This table holds calculated values, not measured ones: the effective electron mass and band gap of 7 crystals of space group C2, obtained with WC in GPAW. Before these calculations, I relaxed the crystal structures with PBEsol. I did not calculate the mean atomic mass. It comes directly from the chemical formula.

| crystal | electron mass (mₑ) | mean atomic mass (u) | band gap (eV) |
|---|---|---|---|
| Zr2HfO6 | 1.0 | 51 | 4.8 |
| Si3SnO8 | 0.8 | 28 | 3.6 |
| SnC3O8 | 0.7 | 24 | 2.9 |
| Si3GeO8 | 0.6 | 24 | 4.9 |
| Si3Ge3N8 | 0.4 | 30 | 3.0 |
| Zn2Cd4Te3S3 | 0.1 | 88 | 0.5 |
| ZnCd2Te3 | 0.1 | 112 | 0.8 |

Averaged over the 4 crystals that contain oxygen, the effective electron mass is 0.8 mₑ, compared with 0.2 mₑ for the remaining crystals. A larger effective electron mass usually goes with a larger band gap here. The tendency does not hold for Si3SnO8 and Si3GeO8. The effective electron mass of Si3SnO8 is 0.8 mₑ and that of Si3GeO8 is 0.6 mₑ, but the band gap of Si3SnO8, 3.6 eV, is smaller than the 4.9 eV of Si3GeO8.